## Calculated net spin moment per atom and maximum atomic orbital moment of crystals that contain sulfur

This table holds calculated net spin moment per atom and maximum atomic orbital moment for 7 crystals that contain sulfur. The calculations used rVV10+SOC and were run in VASP. Before these calculations, all structures had been relaxed with rVV10. Mean atomic masses are given from the formula and are not calculation results.

```
crystal   structure  mean atomic mass (u)  net moment per atom (μB)  max. orbital moment of an atom (μB)
HfVSe2S2      P-3m1                    75                      0.19                                0.023
HfVSe2S2       P3m1                    75                      0.18                                0.021
VPt2S6         C2/m                    70                      0.11                                0.040
HfVS4         P-3m1                    60                      0.17                                0.014
Ga2CoS4       P-3m1                    47                      0.14                                0.043
MnGa2S4       P-3m1                    46                      0.70                                0.004
CrGa2S4       P-3m1                    46                      0.49                                0.020
```

For Ga2CoS4 the maximum atomic orbital moment is 0.043 μB, the largest value here. For MnGa2S4 it is 0.004 μB, the smallest value. Where the maximum atomic orbital moment is larger, the net spin moment per atom is mostly smaller. The tendency does not hold for HfVSe2S2 (P-3m1) and HfVS4. Here HfVSe2S2 (P-3m1) has the larger maximum atomic orbital moment, 0.023 μB against 0.014 μB, but a larger net spin moment per atom, 0.19 μB against 0.17 μB.